The following table gives calculated values of elastic constant C13, minimum optical phonon frequency, Young's modulus and elastic constant C44 for 11 crystals of space group P4/mmm. All calculations used MACE-MPA-0 and were run in MACE.

\begin{tabular}{lrrrr}
\hline
crystal & C13 (GPa) & min. optical phonon at Γ (cm⁻¹) & Young's modulus (GPa) & C44 (GPa) \\
\hline
TiTaCN & 131.6 & 142 & 447 & 140.07 \\
Hf3NbN4 & 165.3 & 76 & 316 & 87.22 \\
Ca2TiSiO6 & 114.8 & -157 & 311 & 131.91 \\
TaNbCo6 & 186.6 & 121 & 294 & 147.05 \\
TaCo2Ru & 192.2 & 90 & 290 & 152.45 \\
La3TiAl2O9 & 136.8 & 62 & 278 & 117.14 \\
Ti5Ru3 & 112.3 & 76 & 218 & 64.83 \\
Zn2GaNi3 & 141.5 & 102 & 118 & 100.02 \\
La2InCu & 40.3 & 57 & 49 & 26.48 \\
Cd2AgH3O & 61.0 & -296 & 46 & 12.55 \\
LiInSe & 1.5 & -41 & 19 & 0.74 \\
\hline
\end{tabular}

Of all entries, TiTaCN has the highest minimum optical phonon frequency (142 cm⁻¹) and Cd2AgH3O the lowest (−296 cm⁻¹). The elastic constant C13 and the minimum optical phonon frequency tend to rise together: where the elastic constant C13 is higher, the minimum optical phonon frequency is usually higher too. An exception: Hf3NbN4 has a higher elastic constant C13 than TiTaCN (165.3 GPa and 131.6 GPa), but the minimum optical phonon frequency of Hf3NbN4, 76 cm⁻¹, is lower than that of TiTaCN, 142 cm⁻¹.

Negative entries in the phonon table are to be read as imaginary frequencies. An imaginary frequency indicates that the structure, as given, is not stable.